I calculated the band gap and volume per atom of 9 crystals of space group Pm-3m that contain fluorine with PBEsol, using the unnamed plane-wave code, and collected the results in the following table. The mean atomic mass was not calculated in the runs. It was worked out from the chemical formula.

| crystal | band gap (eV) | volume per atom (Å³) | mean atomic mass (u) |
|---|---|---|---|
| NaLi3F4 | 7.8 | 9.4 | 15.0 |
| CaCd3F8 | 3.5 | 13.1 | 44.1 |
| Ca3CdF8 | 5.0 | 13.2 | 32.1 |
| Ca3PbF8 | 4.9 | 14.2 | 40.0 |
| Li4Cl3F | 5.7 | 14.6 | 19.1 |
| CaPb3F8 | 4.4 | 16.1 | 67.8 |
| CsRb3F4 | 5.2 | 23.3 | 58.2 |
| Cs3KF4 | 5.2 | 24.9 | 64.2 |
| Cs3RbF4 | 5.3 | 25.5 | 70.0 |

Cs3RbF4 came out with the largest volume per atom, 25.5 Å³, and NaLi3F4 with the smallest volume per atom, 9.4 Å³. I found that a larger volume per atom usually went together with a higher mean atomic mass. An exception to this was Li4Cl3F: its volume per atom (14.6 Å³) was larger than that of CaCd3F8 (13.1 Å³), but its mean atomic mass (19.1 u) was lower than that of CaCd3F8 (44.1 u). Splitting the table into the 3 crystals that contain caesium and the rest gave a mean volume per atom of 24.6 Å³ for the first group and 13.4 Å³ for the second.